Each row of the table is one of 16 nitrogen-doped crystals, with its change in volume per atom and distance to the site's neighbours as obtained from GFN1-xTB calculations in tblite 0.8.0.

| crystal | crystal structure | defect | change in volume (%) | mean distance to neighbours (Å) |
|---|---|---|---|---|
| C | P6_3/mmc | N-doped, cell of 48 atoms | 0.6 | 1.61 |
| RuO2 | Pa-3 | N-doped, cell of 48 atoms | 0.2 | 1.92 |
| TiO | Pm-3m | N-doped, cell of 24 atoms | 0.0 | 1.98 |
| Ti8C5 | R-3m | N-doped, cell of 52 atoms | -0.2 | 2.12 |
| Si4SnC5 | I-4m2 | N-doped, cell of 50 atoms | -0.4 | 1.94 |
| Ti2O | CdI2 type | N-doped, cell of 27 atoms | -0.5 | 2.13 |
| PtS | P4_2/mmc | N-doped, +1.5% biaxial strain in the (001) plane, cell of 32 atoms | -1.1 | 2.03 |
| W2SeS3 | P3m1 | N-doped, cell of 24 atoms | -1.2 | 2.02 |
| Al4SbAs2P | P-42m | N-doped, cell of 64 atoms | -1.5 | 2.02 |
| Ge | diamond | N-doped, cell of 32 atoms | -2.6 | 2.32 |
| In4AsP3 | P-43m | N-doped, cell of 32 atoms | -2.9 | 2.31 |
| Al2AsP | P-4m2 | N-doped, cell of 32 atoms | -3.3 | 2.05 |
| InAs | wurtzite | N-doped, cell of 36 atoms | -3.3 | 2.28 |
| Al4As3P | Amm2 | N-doped, cell of 32 atoms | -3.4 | 2.05 |
| AlGa7As8 | Pm | N-doped, cell of 32 atoms | -3.6 | 2.17 |
| SiGe | Imm2 | N-doped, −1% biaxial strain in the (001) plane, cell of 32 atoms | -4.9 | 2.25 |

In this table, a larger change in volume per atom mostly goes along with a smaller distance to the site's neighbours. N-doped Al4SbAs2P and N-doped Ti8C5 are one counterexample. The change in volume per atom of N-doped Ti8C5 (-0.2 %) is larger than that of N-doped Al4SbAs2P (-1.5 %), but the distance to the site's neighbours of N-doped Ti8C5 (2.12 Å) is larger than that of N-doped Al4SbAs2P (2.02 Å). The 3 crystals that contain carbon have a mean distance to the site's neighbours of 1.89 Å, against 2.12 Å for the rest. The distance to the site's neighbours ranges from 1.61 Å for N-doped C to 2.32 Å for N-doped Ge.